Here we look at 15 point defects in crystals that contain aluminium. For each one, the table gives the density of states near the Fermi level and defect formation energy as calculated with PBE using SIESTA 5.4.2.

| crystal | crystal structure | defect | DOS within 0.4 eV of the Fermi level (states/eV per atom) | defect formation energy (eV) |
|---|---|---|---|---|
| TiTaAl6 | P4/mmm | Al-on-Ta antisite, cell of 32 atoms | 0.32 | 1.9 |
| Be4AlCu | Imm2 | Be-on-Al antisite, −4.5% biaxial strain in the (110) plane, cell of 36 atoms | 0.15 | -0.1 |
| AlGa5P2N4 | P3m1 | Ga vacancy (site 2 of 5), cell of 35 atoms | 0.20 | 3.9 |
| MgAl2 | Cmcm | Mg vacancy, cell of 35 atoms | 0.43 | 0.7 |
| AlCuPt2 | P4/mmm | Al-on-Cu antisite, cell of 32 atoms | 0.21 | -1.4 |
| Al4CuRh | I422 | Rh vacancy, cell of 23 atoms | 0.41 | 2.7 |
| Al2CuRh | P4/mmm | Rh-on-Cu antisite, cell of 32 atoms | 0.34 | -1.7 |
| Al2PtIr | P4/mmm | Ir-on-Al antisite, cell of 32 atoms | 0.28 | 1.9 |
| V3Al | Pm-3n | V vacancy, cell of 31 atoms | 1.32 | 2.2 |
| TiAl6W | C2/m | N interstitial, cell of 25 atoms | 0.36 | -0.1 |
| Al5CuMo2 | P4/mmm | Al-on-Mo antisite (next to 12 Al), cell of 32 atoms | 0.30 | 2.0 |
| AlGaSbP | R3m | Sb-on-Al antisite, cell of 28 atoms | 0.12 | 2.2 |
| NaAlSi | Cmme | Na interstitial, −1% biaxial strain in the (110) plane, cell of 25 atoms | 0.16 | 1.2 |
| MnAl4Cu | I422 | Al-on-Cu antisite, cell of 24 atoms | 0.40 | 0.7 |
| Ti3Al2MoN2 | P3m1 | N vacancy (next to 3 Mo and 3 Ti), cell of 31 atoms | 0.53 | 2.5 |

- Looking down the column, the Ga vacancy in AlGa5P2N4 has the highest defect formation energy in the table (3.9 eV), while the Rh-on-Cu antisite in Al2CuRh has the lowest (-1.7 eV).
- In this set of crystals, the defect formation energy does not tell us much about the density of states near the Fermi level. The two show no clear connection.
- On average, the defect formation energy is 0.4 eV for the 6 crystals that contain copper and 1.8 eV for the remaining ones.

Keep in mind that the defects are neutral and that their energies are given for exchange of atoms with the pure elements.